### Computed maximum zone-centre phonon frequency without LO shift, minimum optical phonon frequency and formation energy of crystals of space group R-3m that contain titanium

Calculations with PET-OMat-S in UPET 0.3.1 provided the maximum zone-centre phonon frequency without LO shift, minimum optical phonon frequency and formation energy of the 7 crystals of space group R-3m that contain titanium collected in the following table.

| crystal | max. phonon at Γ, no LO shift (cm⁻¹) | min. optical phonon at Γ (cm⁻¹) | formation energy (eV/atom) |
|---|---|---|---|
| TiCdN2 | 590.2 | -221 | -0.573 |
| Zr2Ti3 | 182.2 | -99 | 0.141 |
| TiPtSi4 | 362.2 | 76 | -0.363 |
| HfTi6C7 | 705.1 | 84 | -0.864 |
| Hf2Ti4C5 | 726.9 | 91 | -0.704 |
| Ti4VC5 | 692.7 | 136 | -0.799 |
| TiAl4Co | 355.4 | 163 | -0.044 |

The table shows a tendency for the maximum zone-centre phonon frequency without LO shift to decrease as the formation energy increases, such that crystals with a higher formation energy mostly have a lower maximum zone-centre phonon frequency without LO shift. One deviation concerns Hf2Ti4C5 and HfTi6C7. The formation energy is higher for Hf2Ti4C5, at -0.704 eV/atom against -0.864 eV/atom, but the maximum zone-centre phonon frequency without LO shift of Hf2Ti4C5, 726.9 cm⁻¹, is higher than that of HfTi6C7, 705.1 cm⁻¹. A comparison of averages gives a mean formation energy of -0.789 eV/atom for the 3 crystals that contain carbon, against -0.210 eV/atom for all other entries. Of all the entries, Zr2Ti3 shows the highest formation energy (0.141 eV/atom), while HfTi6C7 shows the lowest formation energy (-0.864 eV/atom). Any negative number among the tabulated phonon frequencies corresponds to an imaginary mode. A structure with such a mode is not stable in the form shown.